We calculate the band gaps of 11 crystals that contain oxygen. We use B3LYP and run the calculations in the unnamed code. The table below shows the results. We list the mean atomic mass for comparison. It comes from the formula, not from the calculations.

\begin{tabular}{lrrr}
\hline
crystal & structure & band gap (eV) & mean atomic mass (u) \\
\hline
TaO & P6/mmm & 0.00 & 98.47 \\
HfIn4SiO6 & P312 & 0.90 & 63.49 \\
BaSnO3 & cubic perovskite & 2.89 & 60.81 \\
K2O & antifluorite & 3.40 & 31.40 \\
Na2O & antifluorite & 3.81 & 20.66 \\
TeO2 & P2\_12\_12\_1 & 4.53 & 53.20 \\
CdAl2O4 & spinel & 4.94 & 32.91 \\
BaZrO3 & cubic perovskite & 5.11 & 55.31 \\
ZnAl2O4 & spinel & 6.35 & 26.19 \\
SiO2 & P4\_12\_12 & 7.80 & 20.03 \\
BeO & wurtzite & 10.07 & 12.51 \\
\hline
\end{tabular}

The table shows a trend. The mean atomic mass is usually lower in crystals whose band gap is larger. An exception is BaZrO3 against K2O: BaZrO3 has the larger band gap of the two (5.11 eV against 3.40 eV), yet its mean atomic mass of 55.31 u is higher than that of K2O (31.40 u). The band gap ranges from 0.00 eV for TaO to 10.07 eV for BeO.